### Table of band gap and energy above the bulk for sheets that contain oxygen

For 7 sheets that contain oxygen, the table gives the band gap and energy above the bulk as calculated with r2SCAN+D3(BJ)-ATM. The calculations were run in the unnamed plane-wave code.

| crystal | form | band gap (eV) | energy above the bulk (J/m²) |
|---|---|---|---|
| NbBr2O | 2 layers | 1.123 | 0.204 |
| CuSnO2 | single layer | 0.000 | 0.260 |
| Sn2O3 | single layer | 2.418 | 0.286 |
| ZnSn3O4 | 2 layers | 1.374 | 0.368 |
| CdMoTeO6 | single layer | 3.615 | 0.481 |
| ZnH2O2 | single layer | 2.943 | 0.555 |
| MgZnH4O4 | 3 layers | 3.219 | 0.572 |

The largest band gap in the table belongs to CdMoTeO6 (3.615 eV), and the smallest to CuSnO2 (0.000 eV). Across most of the table, the crystals with a larger band gap are also the ones with a higher energy above the bulk. This does not hold for NbBr2O and CuSnO2. Although NbBr2O has the larger band gap of the two (1.123 eV against 0.000 eV), its energy above the bulk is lower, at 0.204 J/m² against 0.260 J/m². If only the 3 crystals that contain tin are considered, the mean band gap is 1.264 eV. The remaining crystals give a mean of 2.725 eV.